Films with (010) faces that contain phosphorus: minimum direct gap and ionisation energy

We look at 7 films with (010) faces that contain phosphorus. Their minimum direct gap and ionisation energy were calculated with PBE+D3(BJ). The code was GPAW. Before these calculations, the structures had been relaxed with PBEsol.

| crystal | crystal structure | film | minimum direct gap (eV) | ionisation energy (eV) |
|---|---|---|---|---|
| Al3GaP4(010) | Cm | 3.9 Å | 2.33 | 5.78 |
| AlGaInP3(010) | Imm2 | 4.0 Å | 1.72 | 5.51 |
| Ga2AsP(010) | Cm | 11.7 Å | 1.63 | 5.19 |
| AlIn2P3(010) | Imm2 | 18.2 Å | 1.56 | 5.21 |
| Al4AsP3(010) | Cm | 7.8 Å | 1.52 | 5.67 |
| AlGa4InAs2P4(010) | Cm | 17.8 Å | 1.23 | 5.18 |
| Ga3InAs2P2(010) | Cm | 10.0 Å | 1.15 | 5.09 |

The highest ionisation energy in the table belongs to Al3GaP4(010). The lowest belongs to Ga3InAs2P2(010). As a rule, a higher ionisation energy comes with a larger minimum direct gap. The rule is not strict. The tendency does not hold for Al4AsP3(010) and Ga2AsP(010). The ionisation energy is 5.67 eV for Al4AsP3(010) and 5.19 eV for Ga2AsP(010). The minimum direct gap is 1.52 eV for Al4AsP3(010) and 1.63 eV for Ga2AsP(010), so smaller for Al4AsP3(010). 4 crystals here contain indium. Their mean ionisation energy is 5.25 eV. For the others, it is 5.55 eV.